**Density, volume per atom and minimum direct gap in a set of crystals that contain aluminium**

The table below lists the density, volume per atom and minimum direct gap of 15 crystals that contain aluminium, calculated with PBE in ABINIT.

```
crystal      structure  density (g/cm³)  volume per atom (Å³)  minimum direct gap (eV)
AlGaSbP           P3m1              4.1                 25.08                     0.18
InAlSb2          P-4m2              4.8                 33.10                     0.26
AlIn3N4           Cmmm              7.4                 11.97                     0.29
Al4Sb3As         P-43m              4.0                 28.38                     0.88
AlIn2N3         Cmc2_1              5.9                 14.00                     0.90
AlAgTe2          I-42d              5.1                 31.47                     1.02
AlInP2           P-4m2              3.6                 23.47                     1.55
AlGa2P3          I-4m2              3.4                 20.91                     1.78
TaAlO4            Cmmm              7.1                 10.57                     1.97
AlP        zinc blende              2.3                 20.89                     3.07
Al2S3             P6_1              2.3                 21.93                     3.26
ScAl2GaO6        P-3m1              4.3                 10.20                     3.29
RbAlO2           Fd-3m              3.6                 16.79                     3.36
Al3GaO6             Cm              4.1                  9.99                     3.96
LuYAl2O6           R32              6.7                 10.23                     5.31
```

The crystals InAlSb2 and Al3GaO6 mark the two ends of the range in volume per atom, with 33.10 Å³ and 9.99 Å³, respectively. Crystals with a larger volume per atom tend to have a smaller minimum direct gap, although the relation is not strict. Against this tendency, Al2S3 has a larger volume per atom than AlIn3N4 (21.93 Å³ and 11.97 Å³) but a larger minimum direct gap (3.26 eV and 0.29 eV).